# Calculated density of states near the Fermi level and mean nearest-neighbour distance of crystals that contain titanium

The table lists the density of states near the Fermi level and mean nearest-neighbour distance of 7 crystals that contain titanium, calculated with WC in SIESTA. Unlike the other columns, the mean atomic mass comes directly from the formula, not from the calculations.

<table>
<tr><th>crystal</th><th>structure</th><th>DOS within 0.2 eV of the Fermi level (states/eV per atom)</th><th>mean nearest-neighbour distance (Å)</th><th>mean atomic mass (u)</th></tr>
<tr><td>TiSi2</td><td>I4/mmm</td><td>0.757</td><td>2.617</td><td>34.68</td></tr>
<tr><td>KTiS2</td><td>P-3m1</td><td>0.664</td><td>2.628</td><td>37.77</td></tr>
<tr><td>HfTiWN3</td><td>P3m1</td><td>0.461</td><td>2.163</td><td>75.37</td></tr>
<tr><td>TiVN2</td><td>C2/m</td><td>0.387</td><td>2.022</td><td>31.71</td></tr>
<tr><td>TiSi2</td><td>Fddd</td><td>0.365</td><td>2.532</td><td>34.68</td></tr>
<tr><td>TiCrPb2O6</td><td>P4/mmm</td><td>0.299</td><td>2.088</td><td>61.03</td></tr>
<tr><td>TiMnPb2O6</td><td>P4/mmm</td><td>0.162</td><td>2.078</td><td>61.32</td></tr>
</table>

Most crystals with a higher density of states near the Fermi level also show a larger mean nearest-neighbour distance, although the pattern is not strict. TiVN2 has a higher density of states near the Fermi level than TiCrPb2O6 (0.387 states/eV per atom against 0.299 states/eV per atom), yet its mean nearest-neighbour distance is smaller: 2.022 Å against 2.088 Å. The largest mean nearest-neighbour distance in the table belongs to KTiS2 (2.628 Å), the smallest to TiVN2 (2.022 Å).